The shear modulus and density of crystals that contain arsenic

We calculated the shear modulus and density of 7 crystals that contain arsenic using PBE+D3 as implemented in VASP 6.6.1. The table below collects the values.

```
crystal     structure  shear modulus (GPa)  density (g/cm³)
InAs      zinc blende                 24.5            5.447
AlAs      zinc blende                 40.1            3.659
LiAsSe2          C2/m                 19.2            4.696
Al3SbAs2        I-4m2                 35.6            3.871
GaAs         wurtzite                 41.3            5.171
BAs       zinc blende                127.3            5.183
GaAs      zinc blende                 41.5            5.165
```

At one end of the range was BAs, with a shear modulus of 127.3 GPa. At the other was LiAsSe2, with 19.2 GPa. No clear link between the shear modulus and the density emerged from these values. The series BAs 127.3 GPa, AlAs 40.1 GPa, GaAs (zinc blende) 41.5 GPa, InAs 24.5 GPa replaced one element by the next one down its group, but the shear modulus did not change in one direction only.